**Debye temperature, mean nearest-neighbour distance and Young's modulus across crystals that contain barium**

This table lists 11 crystals that contain barium. For each one it gives the Debye temperature, mean nearest-neighbour distance and Young's modulus. All values were calculated with PET-OMat-S in UPET 0.3.1.

```
crystal	structure	elastic Debye temperature (K)	mean nearest-neighbour distance (Å)	Young's modulus (GPa)
BaGa2Te4	Cccm	146.37	2.80	27.44
BaZrFe2O6	P4/mmm	438.91	2.10	145.50
BaMnBiP	I4/mmm	180.32	2.84	43.20
Ba2NbFeO6	P4/mmm	516.18	2.18	216.71
Ba2ZrTiO6	P4mm	512.17	2.20	207.62
Ba2MnMoO6	Fm-3m	431.07	2.17	154.46
BaHfCCl	R3m	281.20	2.55	99.08
Ba2Sr2TeSe3	P4mm	214.37	3.23	53.48
Ba2SrSi6	P-3m1	339.58	2.72	86.85
Ba2TiTaO6	P4/mmm	503.44	2.19	240.73
BaTiAg2S4	I222	205.10	2.46	37.74
```

The Debye temperature runs from 146.37 K for BaGa2Te4 up to 516.18 K for Ba2NbFeO6. Now compare the Young's modulus with the Debye temperature. A higher Young's modulus mostly comes with a higher Debye temperature.

But look at BaMnBiP and BaTiAg2S4. BaMnBiP has the higher Young's modulus, 43.20 GPa against 37.74 GPa. Yet its Debye temperature is lower: 180.32 K against 205.10 K. Mean Debye temperature: 480.35 K for the 5 crystals that contain oxygen, 227.82 K for the others.